Results on density of states near the Fermi level, density and volume per atom for crystals that contain germanium

Calculations with MS2 in VASP have now been completed for 15 crystals that contain germanium, and the table presents the resulting density of states near the Fermi level, density and volume per atom.

```
crystal         structure  DOS within 0.2 eV of the Fermi level (states/eV per atom)  density (g/cm³)  volume per atom (Å³)
V3Ge                Pm-3n                                                       1.32              7.1                13.185
TiNbSiGe             Pmm2                                                       0.50              6.4                15.747
Ti2W2Si3Ge           Pmm2                                                       0.37              8.8                14.643
Hg2Ge        antifluorite                                                       0.35             11.2                23.511
NbGe2              I4/mmm                                                       0.30              8.3                15.854
Pd2Pt2Si3Ge            Pm                                                       0.26             10.5                15.030
Pd2SiGe              P4mm                                                       0.25              8.9                14.651
Ge4SnPb4C             R3m                                                       0.20              7.3                28.454
GePb          zinc blende                                                       0.17              7.3                31.633
Ge5Sn3                 Pm                                                       0.10              5.5                27.364
Si4Ge4SnC             R3m                                                       0.09              4.3                20.370
CdGeSe2            P4/mmm                                                       0.09              6.4                22.142
Ge5Sn2C              P3m1                                                       0.08              5.7                22.458
Si3Ge4C              P3m1                                                       0.08              4.2                18.957
Ge4Sn               I-4m2                                                       0.02              5.4                25.202
```

In general, the higher the density of states near the Fermi level, the higher the density, with some exceptions. One departure from the trend concerns V3Ge and Pd2Pt2Si3Ge. With a density of states near the Fermi level of 1.32 states/eV per atom, V3Ge lies above Pd2Pt2Si3Ge at 0.26 states/eV per atom, but its density, 7.1 g/cm³, is lower than that of Pd2Pt2Si3Ge, 10.5 g/cm³. The present calculations do not address whether all of these crystals can be made. Certain of them exist only on paper.